## Crystals of space group C2/m that contain oxygen: calculated volume per atom and minimum optical phonon frequency

The table below lists the volume per atom and minimum optical phonon frequency of 9 crystals of space group C2/m that contain oxygen. All values were calculated with SevenNet-0+D3(BJ) in SevenNet.

```json
[
  {"crystal": "BaZr2O5", "volume per atom (Å³)": 15.5, "min. optical phonon at Γ (cm⁻¹)": 20},
  {"crystal": "Na2Nb4O11", "volume per atom (Å³)": 14.7, "min. optical phonon at Γ (cm⁻¹)": 73},
  {"crystal": "Sr2SnPbO6", "volume per atom (Å³)": 14.3, "min. optical phonon at Γ (cm⁻¹)": 57},
  {"crystal": "La2ScAlO6", "volume per atom (Å³)": 12.0, "min. optical phonon at Γ (cm⁻¹)": 63},
  {"crystal": "ScGaO3", "volume per atom (Å³)": 11.9, "min. optical phonon at Γ (cm⁻¹)": 88},
  {"crystal": "ScAlCu2O4", "volume per atom (Å³)": 11.4, "min. optical phonon at Γ (cm⁻¹)": 96},
  {"crystal": "Li2V4O11", "volume per atom (Å³)": 11.3, "min. optical phonon at Γ (cm⁻¹)": 33},
  {"crystal": "HfSiSn2O8", "volume per atom (Å³)": 11.2, "min. optical phonon at Γ (cm⁻¹)": 96},
  {"crystal": "MgSiO3", "volume per atom (Å³)": 10.0, "min. optical phonon at Γ (cm⁻¹)": 143}
]
```

Looking down the table, one sees that the minimum optical phonon frequency mostly runs opposite to the volume per atom: crystals with a larger volume per atom usually have a lower minimum optical phonon frequency. The trend does not hold for Na2Nb4O11 and Li2V4O11. Although Na2Nb4O11 has the larger volume per atom of the two (14.7 Å³ against 11.3 Å³), its minimum optical phonon frequency is higher than that of Li2V4O11 (73 cm⁻¹ against 33 cm⁻¹). Among the crystals in the table, BaZr2O5 has the largest volume per atom (15.5 Å³) and MgSiO3 has the smallest volume per atom (10.0 Å³).

Whether all of these crystals can be made is not something these calculations show, and some exist only on paper.